The table lists the formation energy and density of 9 crystals of four elements, calculated with PBE+D2 in Quantum ESPRESSO.

```
crystal,structure,formation energy (eV/atom),density (g/cm³)
KSr2AsI2,P-6m2,-1.589,3.938
Mg2ZnCdS4,P4mm,-0.969,4.147
YSc2AlN4,Pmmm,-1.672,4.707
GaIn2AsP2,Imm2,-0.137,5.048
ScAl2InN4,I-4m2,-0.970,5.386
Mg2ZnCdSe4,P4mm,-0.776,5.475
Mg2ZnCdO4,P4mm,-1.929,5.582
GaIn2Sb2As,Imm2,0.062,5.749
Y2ScInN4,I-4m2,-1.325,6.098
```

The data give no clear link between the density and the formation energy. Going down the group for the varied element, the density changes direction along the way (Mg2ZnCdO4 5.582 g/cm³, Mg2ZnCdS4 4.147 g/cm³, Mg2ZnCdSe4 5.475 g/cm³). A mean density of 5.570 g/cm³ is found for the 4 crystals that contain indium, against 4.770 g/cm³ for all others. Some of the crystals considered here are hypothetical, and calculations of this type cannot show whether they can be prepared.